### Static permittivity and refractive index of crystals of two elements

Calculated values of static permittivity and refractive index for 8 crystals of two elements are collected in the table. The calculations used PBE+D3(BJ) in Quantum ESPRESSO. Only the formula is needed for the mean atomic mass, so this column is not a calculated result.

```
crystal    structure  static relative permittivity  long-wavelength refractive index  mean atomic mass (u)
AlN      zinc blende                          8.45                               2.1                 20.49
AlP      zinc blende                         10.23                               2.8                 28.98
NaCl       rock salt                          5.60                               1.6                 29.22
AlAs     zinc blende                         11.28                               3.1                 50.95
CdCl2      CdI2 type                          7.12                               1.9                 61.10
AlSb     zinc blende                         12.90                               3.4                 74.37
MgTe     zinc blende                          7.72                               2.4                 75.95
CdBr2         P6_3mc                          8.23                               2.0                 90.74
```

The refractive index and the static permittivity tend to rise together: a crystal whose refractive index is higher usually has a higher static permittivity. Against the trend, the static permittivity of MgTe (7.72) is lower than that of AlN (8.45), even though the refractive index of MgTe is higher, 2.4 against 2.1. At the top of the range, AlSb reaches a static permittivity of 12.90. At the bottom stands NaCl with 5.60. Step by step down the group, the static permittivity goes up: AlN 8.45, AlP 10.23, AlAs 11.28, AlSb 12.90. The 4 crystals that contain aluminium have a mean static permittivity of 10.71, the others one of 7.17.